Density of states near the Fermi level, maximum shift of a host atom and defect formation energy of point defects in crystals that contain germanium

The workflow computed density of states near the Fermi level, maximum shift of a host atom and defect formation energy for 12 point defects in crystals that contain germanium. It used LDA as the method and CP2K 2026.2 as the program. The results are collected in the following table.

```
crystal     crystal structure                                                                      defect  DOS within 0.4 eV of the Fermi level (states/eV per atom)  max. shift of a host atom (Å)  defect formation energy (eV)
Si2GeC                  P-4m2  Si-on-Ge antisite, −1% biaxial strain in the (001) plane, cell of 32 atoms                                                        0.1                          0.028                         -0.18
Zr4Co7Ge6               Im-3m                           Zr-on-Co antisite (6-fold site), cell of 34 atoms                                                        0.6                          0.111                          1.02
GaGe3BiTe6                R3m                                           Cu interstitial, cell of 34 atoms                                                        0.3                          0.117                          0.50
Ge2Sn                   P-3m1                          Sn-on-Ge antisite (next to 4 Ge), cell of 24 atoms                                                        0.1                          0.141                         -0.18
GaGe2SbTe5               P3m1                                         Te-on-Ga antisite, cell of 36 atoms                                                        0.3                          0.195                          0.68
Ge2Sn3C                  P3m1                                          Ge-on-C antisite, cell of 24 atoms                                                        0.1                          0.313                         -2.95
Si2GeSnC2                  Cm                                                Ge vacancy, cell of 35 atoms                                                        0.1                          0.420                          1.16
SiGeSn                   P3m1                                 Ge vacancy (next to 4 Sn), cell of 23 atoms                                                        0.3                          0.449                          1.63
ZrGeSb                 P4/nmm                                           Zr interstitial, cell of 25 atoms                                                        0.3                          0.451                          1.84
SiGe3Sn2                 P3m1                                           Sn interstitial, cell of 25 atoms                                                        0.2                          1.614                          2.92
Si4Ge5Sn                  R3m                                  Ge vacancy (site 4 of 5), cell of 29 atoms                                                        0.2                          2.076                          2.70
GeSn3                    P2/m                                                Ge vacancy, cell of 31 atoms                                                        0.2                          2.116                          1.35
```

Crystals with a larger maximum shift of a host atom mostly have a higher defect formation energy as well. Compare the Ge-on-C antisite in Ge2Sn3C with the Zr-on-Co antisite in Zr4Co7Ge6. The maximum shift of a host atom is 0.313 Å for the Ge-on-C antisite in Ge2Sn3C and 0.111 Å for the Zr-on-Co antisite in Zr4Co7Ge6, so it is larger for the Ge-on-C antisite in Ge2Sn3C. The defect formation energy is -2.95 eV for the Ge-on-C antisite in Ge2Sn3C and 1.02 eV for the Zr-on-Co antisite in Zr4Co7Ge6, which is lower for the Ge-on-C antisite in Ge2Sn3C. The highest defect formation energy in the table is that of the Sn interstitial in SiGe3Sn2, 2.92 eV. The lowest is that of the Ge-on-C antisite in Ge2Sn3C, -2.95 eV. The workflow treats the defects as neutral. The reference for exchanged atoms is the pure elements.